Below are 20 point defects in crystals that contain gold. For each one the table gives the outward shift of the neighbours, density of states near the Fermi level and maximum shift of a host atom, as calculated with PBEsol in VASP 6.6.1.

```
crystal    crystal structure                                                                 defect  mean outward shift of neighbours (Å)  DOS within 0.4 eV of the Fermi level (states/eV per atom)  max. shift of a host atom (Å)
MgAuSb                 I-4m2    Au vacancy, −2% biaxial strain in the (001) plane, cell of 23 atoms                                  -0.1                                                        0.2                           0.14
Ag2AuSn               P4/mmm                                           Sn vacancy, cell of 31 atoms                                  -0.1                                                        0.3                           0.06
AlAuO2                  R-3m                                    Al-on-Au antisite, cell of 28 atoms                                  -0.1                                                        0.1                           0.08
AlGa7Au4                Amm2                   Au vacancy (next to 2 Al and 6 Ga), cell of 23 atoms                                  -0.2                                                        0.3                           0.30
MnAu               CsCl type                                           Au vacancy, cell of 31 atoms                                  -0.1                                                        0.6                           0.08
InAg9AuSn               P4mm      Au-on-Ag antisite (next to 8 Ag, 2 Au and 2 Sn), cell of 24 atoms                                   0.0                                                        0.3                           0.02
BeAuSb                Cmc2_1                                           Au vacancy, cell of 23 atoms                                  -0.1                                                        0.2                           0.39
CdAuSn2                P-3m1                                    Au-on-Cd antisite, cell of 36 atoms                                  -0.1                                                        0.4                           0.13
Au                    I4/mmm  Au vacancy, +1.6% biaxial strain in the (001) plane, cell of 26 atoms                                   0.0                                                        0.3                           0.06
Cu3Au             Cu3Au type                                           Au vacancy, cell of 31 atoms                                  -0.1                                                        0.3                           0.07
CuAu3             Cu3Au type                                           Cu vacancy, cell of 31 atoms                                   0.0                                                        0.3                           0.02
BaAu2                 P6/mmm                                           Ba vacancy, cell of 35 atoms                                   0.0                                                        0.3                           0.07
Ti3Au                  Pm-3n                                           Ti vacancy, cell of 31 atoms                                   0.0                                                        1.2                           0.26
Au5Sb                    R32                  Au vacancy (next to 10 Au and 2 Sb), cell of 23 atoms                                  -0.1                                                        0.3                           0.19
InAuSb2                 P3m1                                           In vacancy, cell of 35 atoms                                  -0.7                                                        0.6                           1.22
In3Au2Sn                 R3m                      Sn-on-In antisite (site 2 of 3), cell of 24 atoms                                   0.0                                                        0.4                           0.02
AuBiTe4                 P2/m                                           Au vacancy, cell of 23 atoms                                  -0.3                                                        0.4                           0.34
In7Au4Sb                Amm2                             In vacancy (site 2 of 5), cell of 23 atoms                                  -0.1                                                        0.4                           0.14
Na2Au                 I4/mcm                                           Au vacancy, cell of 23 atoms                                   0.0                                                        0.3                           0.07
Al2InAuP4               Pmm2                                     P-on-Au antisite, cell of 32 atoms                                  -0.1                                                        0.3                           0.20
```

- In most cases, the crystals with a larger outward shift of the neighbours show a smaller maximum shift of a host atom.
- Counterexample: the Ti vacancy in Ti3Au, outward shift of the neighbours 0.0 Å, maximum shift of a host atom 0.26 Å, against the Sn vacancy in Ag2AuSn, outward shift of the neighbours -0.1 Å, maximum shift of a host atom 0.06 Å. The outward shift of the neighbours is larger for the Ti vacancy in Ti3Au, the maximum shift of a host atom larger.
- Of the crystals listed, 5 contain antimony. Their mean maximum shift of a host atom is 0.42 Å, while the others have a mean of 0.12 Å.